Crystals of two elements: calculated shear modulus, elastic constant C12 and maximum zone-centre phonon frequency without LO shift

For this part of the work we calculated the shear modulus, elastic constant C12 and maximum zone-centre phonon frequency without LO shift of 9 crystals of two elements, using EAM as implemented in LAMMPS 22 Jul 2025, and the results are collected in the table below.

| crystal | structure | shear modulus (GPa) | C12 (GPa) | max. phonon at Γ, no LO shift (cm⁻¹) |
|---|---|---|---|---|
| CoMo | CsCl type | 76.9 | 151 | 236.86 |
| Ta7W | Im-3m | 74.2 | 168 | 175.52 |
| Co5Cu3 | P-6m2 | 57.7 | 134 | 309.01 |
| CoCu3 | I4/mmm | 55.6 | 110 | 289.15 |
| Ni2Pd | P-6m2 | 49.9 | 121 | 282.45 |
| NiPd | P-3m1 | 48.0 | 134 | 267.10 |
| Al5Ni | R-3c | 40.4 | 81 | 400.04 |
| Au3Pd | Cu3Au type | 33.5 | 161 | 145.86 |
| Co3Cu5 | P-6m2 | 18.0 | 150 | 289.78 |

Looking across the table, the maximum zone-centre phonon frequency without LO shift and the elastic constant C12 mostly move in opposite directions, so that a higher maximum zone-centre phonon frequency without LO shift usually comes with a lower elastic constant C12. Against this trend, Co5Cu3 combines a higher maximum zone-centre phonon frequency without LO shift than CoCu3 (309.01 cm⁻¹ versus 289.15 cm⁻¹) with an elastic constant C12 that is higher (134 GPa versus 110 GPa). CoCu3 and Co3Cu5 have almost the same maximum zone-centre phonon frequency without LO shift (289.15 cm⁻¹ and 289.78 cm⁻¹), yet their elastic constant C12 differs clearly, at 110 GPa and 150 GPa. The elastic constant C12 ranges from 81 GPa for Al5Ni up to 168 GPa for Ta7W.